The following table holds calculated values of the mean nearest-neighbour distance, lattice parameter c, density and longitudinal speed of sound for 7 crystals of space group Cmcm that contain oxygen. The calculations were done with PET-OMat-S+D3(BJ) in UPET 0.3.1.

```
crystal   mean nearest-neighbour distance (Å)  c (Å)  density (g/cm³)  longitudinal speed of sound (km/s)
SrBiIO2                                 2.545   5.79             6.65                                3.33
SrBiBrO2                                2.502   5.69             6.46                                3.61
SrBiClO2                                2.477   5.63             6.04                                3.42
CrSbO4                                  1.919   6.19             5.26                                5.06
CrAsO4                                  1.760   6.25             4.61                                6.46
NbCrO4                                  1.888   6.12             4.49                                6.04
MgVO3                                   1.849   5.27             2.87                                7.34
```

A tendency can be seen for the longitudinal speed of sound to be lower where the density is higher. An exception is seen with SrBiBrO2 and SrBiClO2: SrBiBrO2 has the higher density (6.46 g/cm³ against 6.04 g/cm³), yet its longitudinal speed of sound (3.61 km/s) is higher than that of SrBiClO2 (3.42 km/s). For the 3 crystals that contain strontium, the mean longitudinal speed of sound is 3.45 km/s. For the remaining ones, it is 6.22 km/s. When one element is exchanged for heavier members of the same group, as in SrBiClO2 3.42 km/s, SrBiBrO2 3.61 km/s, SrBiIO2 3.33 km/s, the longitudinal speed of sound does not rise or fall throughout. The highest longitudinal speed of sound in the table is found for MgVO3 (7.34 km/s), and the lowest for SrBiIO2 (3.33 km/s).